**Table of Poisson's ratio, Young's modulus and linear thermal expansion coefficient at 300 K for crystals that contain titanium**

We calculated the Poisson's ratio, Young's modulus and linear thermal expansion coefficient at 300 K of 9 crystals that contain titanium with PET-OMAD-S, using UPET. The table collects the results.

| crystal | structure | Poisson's ratio | Young's modulus (GPa) | linear thermal expansion at 300 K (×10⁻⁶/K) |
|---|---|---|---|---|
| Ti3NbC4 | Pm-3m | 0.2317 | 403 | 7.5 |
| Ba2TiSnO6 | Fm-3m | 0.2408 | 245 | 9.7 |
| Hf3TiN4 | Pm-3m | 0.2407 | 386 | 8.9 |
| TiAlCuIr | F-43m | 0.3801 | 129 | 11.8 |
| Ti3Pt | Pm-3n | 0.2888 | 192 | 9.3 |
| TiTaRh6 | Fm-3m | 0.2652 | 359 | 8.4 |
| ZrTi2C3 | I4/mmm | 0.2282 | 385 | 6.4 |
| ZrTi3O8 | C222 | 0.3843 | 128 | 5.8 |
| Zr3TiC4 | Pm-3m | 0.2253 | 356 | 8.2 |

Crystals with a higher Poisson's ratio mostly have a lower Young's modulus. Hf3TiN4 and Zr3TiC4 go against this. Hf3TiN4 has the higher Poisson's ratio, 0.2407 to 0.2253, while its Young's modulus of 386 GPa is higher than the 356 GPa of Zr3TiC4. The Poisson's ratio ranges from 0.2253 for Zr3TiC4 up to 0.3843 for ZrTi3O8. Of the crystals here, 3 contain carbon. The Poisson's ratio averages 0.2284 among them and 0.3000 among the rest. Ba2TiSnO6 (Poisson's ratio 0.2408) and Hf3TiN4 (Poisson's ratio 0.2407) are nearly level in Poisson's ratio. In Young's modulus they differ clearly, 245 GPa against 386 GPa.